**Crystals of space group R3m that contain nitrogen: calculated band gaps**

For 10 crystals of space group R3m that contain nitrogen, the table gives the band gaps as we calculate them with PBE+D3(BJ), using Quantum ESPRESSO. All structures have already been relaxed with PBE, and we use them as they are. We add the mean atomic mass from the formula. It is not a result of the calculations.

```
crystal      mean atomic mass (u)  band gap (eV)
GaInSbN                     80.08            0.0
ZnSnN2                      53.03            0.0
Al2Ga3As3N2                 51.59            0.0
MgSnN2                      42.76            0.0
AgNO3                       33.97            1.7
MgGeN2                      31.24            0.2
KNO3                        20.22            3.0
NaNO3                       17.00            2.6
AlB3N4                      14.43            2.9
LiNO3                       13.79            2.6
```

Crystals with a larger band gap mostly have a lower mean atomic mass. The tendency does not hold for KNO3 and LiNO3. Although KNO3 has the larger band gap of the two, 3.0 eV against 2.6 eV, its mean atomic mass of 20.22 u is higher than the 13.79 u of LiNO3.